Table of formation energies, calculated with PBE in GPAW 26.7.0, covering 10 crystals of space group C2/m. The column of mean atomic mass was worked out from the formulae, not calculated. Caution: some of these crystals exist only on paper, and the calculations cannot tell which of them can be made.

| crystal | mean atomic mass (u) | formation energy (eV/atom) |
|---|---|---|
| B3AsN2 | 22.6 | -0.4000 |
| Sc4AlN5 | 27.7 | -1.7018 |
| Ti5SnN6 | 36.8 | -1.1618 |
| Na2HfCoO4 | 43.4 | -2.0550 |
| Y9ScIn2N12 | 51.8 | -1.3779 |
| TaP2 | 81.0 | -0.7124 |
| KAu3S2 | 115.7 | -0.3157 |
| CuAu | 130.3 | -0.0175 |
| NiCuAg2Au4Sn4 | 133.4 | -0.0864 |
| W3Mo2 | 148.7 | 0.0000 |

On the whole, crystals with a higher mean atomic mass also have a higher formation energy, though not without exception. Na2HfCoO4 goes against this: its mean atomic mass is higher than that of B3AsN2 (43.4 u against 22.6 u), yet its formation energy of -2.0550 eV/atom is lower than the -0.4000 eV/atom of B3AsN2. Averaged over the 3 crystals that contain gold, the formation energy is -0.1399 eV/atom. The remaining crystals average -1.0584 eV/atom. Range of formation energy: from -2.0550 eV/atom for Na2HfCoO4 up to 0.0000 eV/atom for W3Mo2.